For 12 point defects in crystals that contain carbon we calculated the distance to the site's neighbours and change in volume per atom with SevenNet-l3i5, using SevenNet. The results are collected in the table below.

| crystal | crystal structure | defect | mean distance to neighbours (Å) | change in volume (%) |
|---|---|---|---|---|
| HfC | rock salt | 25% W | 2.296 | −3.75 |
| Zr3C2N | P-31m | O-doped, cell of 36 atoms | 2.379 | −0.75 |
| Ti3Nb3Al2C4 | P-3m1 | 16.7% Zn | 3.005 | −0.18 |
| Ti2Ta2NbC5 | R3m | 16.7% Hf | 2.267 | 0.68 |
| Si2CO6 | C2 | 25% B | 1.463 | 1.05 |
| Ti8C5 | R-3m | B-doped, cell of 26 atoms | 2.216 | 1.38 |
| Hf2HC | R-3m | B-doped, cell of 28 atoms | 2.332 | 1.49 |
| SrZrB4C4 | P4/m | Ba-doped, cell of 40 atoms | 2.962 | 2.15 |
| TiC | rock salt | Se-doped, cell of 54 atoms | 2.372 | 2.18 |
| Ta2NbWC4 | P3m1 | Bi-doped, cell of 32 atoms | 2.452 | 2.60 |
| SiC | R3m | P-doped, cell of 40 atoms | 2.176 | 2.82 |
| TaNbC | P3m1 | P-doped, cell of 27 atoms | 2.380 | 2.93 |

Of the crystals listed, P-doped TaNbC has the largest change in volume per atom (2.93 %) and HfC with 25% W has the smallest change in volume per atom (−3.75 %). No clear trend links distance to the site's neighbours to change in volume per atom in this set of crystals.